For 16 crystals of space group P4/mmm that contain oxygen, the density and volume per atom were calculated with PBE in VASP and collected in the table below. Unlike the other columns, the mean atomic mass came directly from the formula of each crystal.

| crystal | density (g/cm³) | mean atomic mass (u) | volume per atom (Å³) |
|---|---|---|---|
| Sb2Te4O | 5.45 | 110.0 | 33.50 |
| ZnGeO2 | 4.35 | 42.5 | 16.23 |
| HfO2 | 10.72 | 70.2 | 10.87 |
| Ga2SnO | 6.53 | 68.5 | 17.44 |
| AlBO2 | 3.18 | 17.4 | 9.12 |
| Sn2Bi3O3 | 8.40 | 114.0 | 22.54 |
| Ca3O | 2.03 | 34.1 | 27.91 |
| Sr2AlO | 3.23 | 54.6 | 28.06 |
| Ga3BiO4 | 6.81 | 60.3 | 14.70 |
| SmInO | 7.07 | 93.7 | 22.02 |
| HfO3 | 8.75 | 56.6 | 10.74 |
| Y3NbO2 | 6.38 | 65.3 | 16.99 |
| Mg5ZnO6 | 4.04 | 23.6 | 9.68 |
| ScZr4O | 6.07 | 71.0 | 19.41 |
| LuHfO | 12.22 | 123.2 | 16.74 |
| HfNb2O5 | 8.95 | 55.5 | 10.30 |

Where the density was higher, the mean atomic mass was mostly higher too. An example that did not follow was HfNb2O5 against Sb2Te4O. The density was 8.95 g/cm³ for HfNb2O5 and 5.45 g/cm³ for Sb2Te4O, yet the mean atomic mass of HfNb2O5 (55.5 u) was lower than that of Sb2Te4O (110.0 u). Although the atoms of Sb2Te4O are heavier than those of HfNb2O5, Sb2Te4O has the lower density. This is because its volume per atom, 33.50 Å³, exceeds that of HfNb2O5, 10.30 Å³, by enough to outweigh the greater mass. Of the crystals in the table, 4 contain hafnium. Their mean density was 10.16 g/cm³, against 5.29 g/cm³ for the others.

PBE usually gives volumes slightly larger than measured, and so densities slightly too low.